**Computed band gap and electron affinity of selected sheets that contain iodine**

17 sheets that contain iodine are listed below with their band gap and electron affinity. All values were calculated with r2SCAN+rVV10 in VASP. All structures had been relaxed with PBE+D3(BJ) prior to the calculations.

```
crystal           form  band gap (eV)  electron affinity (eV)
SnPbI6        2 layers            0.9                   5.420
InAgI4        2 layers            0.8                   4.980
BiIO          3 layers            1.9                   4.741
NbIBrO        2 layers            1.1                   4.495
CrI2      single layer            0.5                   4.342
Sb2S2IBr      2 layers            1.9                   3.944
SbAsI6    single layer            2.3                   3.933
SbI3          3 layers            2.3                   3.906
BiSbI6        3 layers            2.4                   3.906
BiI3          2 layers            2.8                   3.889
CdGeI4        3 layers            2.2                   3.873
CdI2          2 layers            2.7                   3.868
AgI           2 layers            2.0                   3.791
PbI2          2 layers            2.8                   3.728
NaGeI3        2 layers            2.9                   3.324
AuI       single layer            1.9                   3.155
Li4I2O        2 layers            5.1                   1.188
```

In most cases, the band gap is smaller where the electron affinity is larger. BiSbI6 has a larger electron affinity than AuI (3.906 eV against 3.155 eV). Its band gap is nevertheless larger: 2.4 eV against 1.9 eV.

BiI3 compared with AgI is an exception too. Although the electron affinity of BiI3 is larger (3.889 eV against 3.791 eV), its band gap is larger: 2.8 eV against 2.0 eV. Range of the electron affinity: from 1.188 eV for Li4I2O to 5.420 eV for SnPbI6.